The table below lists the lattice parameter b and Young's modulus of 7 crystals of space group Pm that contain iridium, all calculated with PET-MAD-S 1.6 in UPET.

| crystal | b (Å) | Young's modulus (GPa) |
|---|---|---|
| Ga3Au2Ir2Sn3 | 4.208 | 78.3 |
| HfTiIr2Si4 | 3.988 | 117.9 |
| Ti2PtIrSi4 | 3.862 | 118.4 |
| Al3Ga3Au2Ir2 | 4.280 | 145.1 |
| Ti2IrMoSi4 | 3.804 | 170.4 |
| ZrIr3Si3Ge | 3.737 | 189.7 |
| Pt3IrSi4 | 3.574 | 204.3 |

Here the two properties run against each other: where the Young's modulus is higher, the lattice parameter b is usually smaller. Compare Al3Ga3Au2Ir2 and HfTiIr2Si4. Al3Ga3Au2Ir2 has the higher Young's modulus, 145.1 GPa against 117.9 GPa. But its lattice parameter b, 4.280 Å, is larger than the 3.988 Å of HfTiIr2Si4. Reading down the lattice parameter b column, Al3Ga3Au2Ir2 has the largest value at 4.280 Å, and Pt3IrSi4 has the smallest at 3.574 Å.

As always with such calculations, they do not show whether all of these crystals can be made, and some have only been studied on paper.